The table below lists the band gap and mean nearest-neighbour distance of 14 sheets that contain platinum. All values were calculated with PBE in SIESTA.

```
crystal     band gap (eV)  mean nearest-neighbour distance (Å)
Pt2TeS               0.00                                2.503
NbPtSe2S2            0.00                                2.502
VPtSe2S2             0.00                                2.455
PtMoTe4              0.00                                2.725
TiPtSe2S2            0.23                                2.487
HfPtSe2S2            0.50                                2.522
ZrPtSe2S2            0.60                                2.509
PtTe2                0.70                                2.735
PtSnSe4              0.85                                2.600
ZrHfPt2Se8           0.87                                2.603
ZrPtSn2S8            1.05                                2.494
Pt3Se5S              1.36                                2.510
PtSeS                1.45                                2.470
PtSn3S8              1.59                                2.505
```

Compare PtMoTe4 and PtTe2. Their mean nearest-neighbour distances are almost equal, 2.725 Å and 2.735 Å, while the band gap is 0.00 eV for PtMoTe4 and 0.70 eV for PtTe2. In this table there is no clear relation between the mean nearest-neighbour distance and the band gap. Of the crystals in the table, 3 contain tin. Their mean band gap is 1.16 eV, while the others average 0.52 eV.